The following table covers 10 crystals that contain oxygen and gives their mean nearest-neighbour distance, formation energy and density as calculated with MACE-MPA-0 in MACE 0.3.16.

```json
[
  {"crystal": "Pb4Sb2O", "structure": "I4/mmm", "mean nearest-neighbour distance (Å)": 2.7764, "formation energy (eV/atom)": -0.2662, "density (g/cm³)": 8.9},
  {"crystal": "Bi2O3", "structure": "P-3m1", "mean nearest-neighbour distance (Å)": 2.4158, "formation energy (eV/atom)": -1.3361, "density (g/cm³)": 9.8},
  {"crystal": "Al4Cd2S7O", "structure": "R3m", "mean nearest-neighbour distance (Å)": 2.3166, "formation energy (eV/atom)": -1.0699, "density (g/cm³)": 3.7},
  {"crystal": "P2TeO2", "structure": "I4/mmm", "mean nearest-neighbour distance (Å)": 2.2778, "formation energy (eV/atom)": -0.2222, "density (g/cm³)": 5.0},
  {"crystal": "Zn4Se3O", "structure": "Cm", "mean nearest-neighbour distance (Å)": 2.2405, "formation energy (eV/atom)": -0.8210, "density (g/cm³)": 5.3},
  {"crystal": "SrLaAgTeO6", "structure": "F-43m", "mean nearest-neighbour distance (Å)": 2.1721, "formation energy (eV/atom)": -1.9223, "density (g/cm³)": 6.3},
  {"crystal": "TaO2", "structure": "rutile", "mean nearest-neighbour distance (Å)": 1.9999, "formation energy (eV/atom)": -2.7430, "density (g/cm³)": 9.9},
  {"crystal": "LaLu3Al4O12", "structure": "Im-3m", "mean nearest-neighbour distance (Å)": 1.9986, "formation energy (eV/atom)": -3.3314, "density (g/cm³)": 7.9},
  {"crystal": "LaAlO3", "structure": "P6_3/mmc", "mean nearest-neighbour distance (Å)": 1.9791, "formation energy (eV/atom)": -3.2310, "density (g/cm³)": 5.1},
  {"crystal": "K3Ta2NbB2O12", "structure": "Amm2", "mean nearest-neighbour distance (Å)": 1.8607, "formation energy (eV/atom)": -2.7456, "density (g/cm³)": 4.8}
]
```

The formation energy ranges from −3.3314 eV/atom for LaLu3Al4O12 up to −0.2222 eV/atom for P2TeO2. Crystals with a larger mean nearest-neighbour distance mostly have a higher formation energy as well.

Compare Bi2O3 and P2TeO2. The mean nearest-neighbour distance of Bi2O3 is larger, 2.4158 Å against 2.2778 Å, yet its formation energy of −1.3361 eV/atom is lower than the −0.2222 eV/atom of P2TeO2. The 3 crystals that contain lanthanum have a mean formation energy of −2.8282 eV/atom, the others −1.3149 eV/atom.